For 18 niobium vacancies, the following table gives the density of states near the Fermi level and defect formation energy as calculated with PBEsol in Quantum ESPRESSO 7.5.

| crystal | crystal structure | defect | DOS within 0.4 eV of the Fermi level (states/eV per atom) | defect formation energy (eV) |
|---|---|---|---|---|
| HfTaNbN3 | P2_1/m | Nb vacancy, cell of 23 atoms | 0.28 | 0.971 |
| NbZn3 | Cu3Au type | Nb vacancy, cell of 31 atoms | 0.41 | 1.539 |
| ZrNb2CN2 | I4/mmm | Nb vacancy, cell of 29 atoms | 0.34 | 2.019 |
| Nb3MoN4 | Pmm2 | Nb vacancy (site 3 of 3), cell of 31 atoms | 0.26 | 2.525 |
| TiNb2Al9 | C2/m | Nb vacancy, cell of 35 atoms | 0.30 | 2.671 |
| TaNbN | P31m | Nb vacancy, cell of 26 atoms | 0.38 | 3.156 |
| Nb4GaSe8 | F-43m | Nb vacancy, cell of 25 atoms | 0.52 | 3.184 |
| TaNb2VO8 | Cmm2 | Nb vacancy (site 2 of 2), cell of 23 atoms | 0.30 | 3.199 |
| NbMo2 | CdI2 type | Nb vacancy, cell of 26 atoms | 0.67 | 3.381 |
| Nb2InC | P6_3/mmc | Nb vacancy, cell of 31 atoms | 0.44 | 3.532 |
| ZrNbN2 | P-6m2 | Nb vacancy, cell of 35 atoms | 0.36 | 3.680 |
| Nb2PC | P6_3/mmc | Nb vacancy, cell of 31 atoms | 0.28 | 4.005 |
| NbVC2 | P-6m2 | Nb vacancy, cell of 35 atoms | 0.68 | 4.115 |
| TiNb2AlC2 | P3m1 | Nb vacancy (site 1 of 4), cell of 47 atoms | 0.35 | 4.165 |
| Nb4C3 | R-3m | Nb vacancy (3-fold site), cell of 27 atoms | 0.39 | 4.298 |
| Nb3CN2 | P-6m2 | Nb vacancy (next to 6 N), cell of 23 atoms | 0.38 | 4.340 |
| TiNbAlC | P-3m1 | Nb vacancy, cell of 31 atoms | 0.42 | 4.474 |
| TiTaNbC3 | P3m1 | Nb vacancy, cell of 23 atoms | 0.27 | 5.950 |

For these crystals, the density of states near the Fermi level and the defect formation energy appear to vary independently of each other. Looking down the density of states near the Fermi level column, the largest value belongs to the Nb vacancy in NbVC2 (0.68 states/eV per atom) and the smallest to the Nb vacancy in Nb3MoN4 (0.26 states/eV per atom).